**Crystals of space group Cmmm: density of states near the Fermi level and mean nearest-neighbour distance**

For 15 crystals of space group Cmmm, we compute the density of states near the Fermi level and mean nearest-neighbour distance with PBEsol, using Quantum ESPRESSO, and collect the results in the table below.

| crystal | DOS within 0.2 eV of the Fermi level (states/eV per atom) | mean nearest-neighbour distance (Å) |
|---|---|---|
| TiAl6W | 0.24 | 2.674 |
| Hf3TiSi4 | 0.28 | 2.592 |
| WSO | 0.37 | 2.118 |
| Al3Ni2Pt | 0.39 | 2.500 |
| CaGe2 | 0.40 | 2.691 |
| NbAl | 0.46 | 2.799 |
| ZrSi | 0.46 | 2.736 |
| AlW | 0.47 | 2.685 |
| NbSO | 0.51 | 2.171 |
| TiNbGe2 | 0.53 | 2.598 |
| TiVSi2 | 0.63 | 2.502 |
| YRhRu2Si2 | 0.64 | 2.518 |
| LaGa2Ni | 0.72 | 2.606 |
| AlCo2Mo | 0.77 | 2.531 |
| PtIr7 | 0.98 | 2.698 |

The density of states near the Fermi level does not follow the mean nearest-neighbour distance in any clear way here.